For 7 crystals that contain scandium, the band gap and formation energy were calculated with PBE, using SIESTA 5.4.2, and are listed below. The calculations do not determine the mean atomic mass, which the formula gives.

```
crystal          mean atomic mass (u)  band gap (eV)  formation energy (eV/atom)
ScTiO3 (R-3c)                   28.16           0.00                     -3.2012
LaScRu2O6 (R3)                  48.20           0.00                     -2.1148
YSc2InN4 (Cmmm)                 43.71           0.77                     -1.4472
ScTiB4 (Immm)                   22.68           0.00                     -0.9761
ScHf3N (Cmcm)                  118.89           0.00                     -0.7718
ScGa2InN4 (Pm)                  44.41           1.47                     -0.7513
ScNbSi4 (Amm2)                  41.70           0.00                     -0.5102
```

ScNbSi4 shows the highest formation energy in the table, -0.5102 eV/atom. The lowest formation energy, -3.2012 eV/atom, belongs to ScTiO3. Ordering the crystals by formation energy gives no recognisable order in the band gap. The calculations say nothing about whether every crystal here can be made. Some have so far existed only on paper.